## Computed minimum optical phonon frequency, mean nearest-neighbour distance and formation energy for crystals of space group C2/m

Using PBEsol in VASP 6.6.1, we computed the minimum optical phonon frequency, mean nearest-neighbour distance and formation energy of 9 crystals of space group C2/m. The table summarizes what came out.

| crystal | min. optical phonon at Γ (cm⁻¹) | mean nearest-neighbour distance (Å) | formation energy (eV/atom) |
|---|---|---|---|
| Al5Cu | 104.43 | 2.75 | −0.026 |
| Mg2ZnCdO4 | 114.89 | 2.11 | −1.951 |
| Al5CoNi2Rh2 | 128.97 | 2.48 | −0.796 |
| TaP2 | 139.79 | 2.44 | −0.770 |
| CaV2O6 | 142.80 | 1.78 | −2.679 |
| YAl2InN4 | 143.97 | 2.12 | −0.981 |
| ScAl3Ga2N6 | 161.56 | 2.04 | −1.068 |
| Si3GeO8 | 200.86 | 1.78 | −2.550 |
| ScAl5N6 | 250.62 | 2.01 | −1.467 |

The formation energy spans a range from −2.679 eV/atom for CaV2O6 up to −0.026 eV/atom for Al5Cu. Sorting by mean nearest-neighbour distance and by formation energy gives broadly similar orders, since crystals with a larger mean nearest-neighbour distance tend to have a higher formation energy. A counterexample: Mg2ZnCdO4 (mean nearest-neighbour distance 2.11 Å, formation energy −1.951 eV/atom) and ScAl3Ga2N6 (mean nearest-neighbour distance 2.04 Å, formation energy −1.068 eV/atom). The mean nearest-neighbour distance of Mg2ZnCdO4 is larger, yet its formation energy is lower. For the 3 crystals that contain oxygen, the mean formation energy comes to −2.393 eV/atom. For all others it comes to −0.851 eV/atom. Calculations of this kind do not tell us whether all of these crystals can be made, and some of them exist only on paper.